The table below lists elastic constant C11 and elastic constant C13 for 12 crystals that contain nitrogen, all calculated with MACE-MPA-0 in MACE.

```
crystal     structure  C11 (GPa)  C13 (GPa)
In5As4N           R3m      87.81       38.5
Ti2BrN          P-6m2     271.55       63.9
TiPbN2           R-3m     279.58       77.2
Al6AsP2N3        P3m1     156.84       82.5
YAlN2            R-3m     323.19       82.5
Y2AlGa2N5        R-3m     289.16       85.6
Zn2GaPN4          I-4     243.85      129.7
NbCr2WN2       P4/nmm     446.58      169.2
Ta3Nb3V2N8       P3m1     554.11      174.4
NbVN2            P321     380.99      182.4
Ta2WN3             P3     411.67      203.4
CrMoN2           P3m1     564.76      240.7
```

Of all entries, CrMoN2 shows the highest elastic constant C11, 564.76 GPa, and In5As4N the lowest, 87.81 GPa. Mostly, the crystals with a higher elastic constant C13 also show a higher elastic constant C11. An exception shows up with Zn2GaPN4, whose elastic constant C13 of 129.7 GPa is higher than that of YAlN2 (82.5 GPa). Its elastic constant C11, 243.85 GPa, is nonetheless lower than the 323.19 GPa of YAlN2. Mean elastic constant C11: 460.56 GPa for the 3 crystals that contain niobium, 292.05 GPa for all the others.